Crystals of space group R3m: volumes per atom

We report the volumes per atom of 11 crystals of space group R3m, calculated at the PBE level with VASP. The formula alone determines the mean atomic mass listed in the table.

| crystal | volume per atom (Å³) | mean atomic mass (u) |
|---|---|---|
| Fe2CoNi2Pt3 | 13.3 | 109 |
| AlIn4Sb2As3 | 31.0 | 95 |
| CdNiSe2 | 24.1 | 82 |
| Ho2Fe4Co13 | 12.8 | 69 |
| InBAs2 | 21.3 | 69 |
| Y2CrNi5 | 14.9 | 65 |
| HfSi4Ge4C | 19.8 | 59 |
| GaSbN2 | 17.1 | 55 |
| Ga4P3N | 18.6 | 48 |
| Al4SbP3 | 23.0 | 40 |
| Si4Ge | 21.0 | 37 |

The tabulated values show no consistent link between mean atomic mass and volume per atom. With 31.0 Å³, the volume per atom of AlIn4Sb2As3 is the largest in the set. At the other end, Ho2Fe4Co13 has 12.8 Å³. In general, PBE gives volumes slightly above measured values and densities slightly below them.